Below are the formation energy and volume per atom of 8 crystals of three elements. Every value was computed with MACE-MPA-0 using MACE 0.3.16.

```
crystal           formation energy (eV/atom)  volume per atom (Å³)
TiWN2 (R-3m)                           -0.90                  9.86
AlGa4N5 (R3m)                          -0.71                 11.47
ZrTiO4 (P2_1/c)                        -3.30                 11.94
CaPt3O4 (Pm-3n)                        -1.19                 12.48
YRu3Si2 (P6/mmm)                       -0.67                 16.32
GaIn2P3 (Cm)                           -0.28                 24.74
Ga4Sb3As (I-42m)                       -0.19                 28.23
GaIn3As4 (R3m)                         -0.25                 28.32
```

The volume per atom is largest for GaIn3As4 and smallest for TiWN2, at 28.32 Å³ and 9.86 Å³ respectively. The formation energy and the volume per atom go roughly together in this table, in that a higher formation energy usually comes with a larger volume per atom. Comparing TiWN2 and ZrTiO4 shows an exception. The formation energy is higher for TiWN2 (-0.90 eV/atom) than for ZrTiO4 (-3.30 eV/atom). The volume per atom, however, is smaller for TiWN2 (9.86 Å³) than for ZrTiO4 (11.94 Å³). Averaged over the 4 entries that contain gallium, the volume per atom comes to 23.19 Å³, against 12.65 Å³ for the remaining crystals.